**Crystals that contain sulfur: elastic constant C44, effective electron mass and effective hole mass**

Here are the calculated elastic constant C44, effective electron mass and effective hole mass of 6 crystals that contain sulfur. Method: rev-vdW-DF2, run in CP2K.

| crystal | structure | C44 (GPa) | electron mass (mₑ) | hole mass (mₑ) |
|---|---|---|---|---|
| LiCSN | R3m | 2.79 | 1.3 | 1.34 |
| WMoS4 | P-6m2 | 16.46 | 0.6 | 0.72 |
| Ge4SeS3 | R3m | 36.81 | 0.4 | 0.21 |
| PtSnS4 | P3m1 | 11.69 | 0.5 | 1.02 |
| PtSnS4 | P-3m1 | 14.97 | 0.4 | 1.53 |
| LiGaS2 | I-42d | 33.74 | 0.3 | 0.58 |

Ge4SeS3 has the highest elastic constant C44, at 36.81 GPa. LiCSN has the lowest elastic constant C44, at 2.79 GPa. Where the elastic constant C44 is higher, the effective hole mass is usually smaller. The trend fails for PtSnS4 (P-3m1) and LiCSN. PtSnS4 (P-3m1) has the higher elastic constant C44 of the two, 14.97 GPa against 2.79 GPa. Still, its effective hole mass is larger, at 1.53 mₑ against 1.34 mₑ.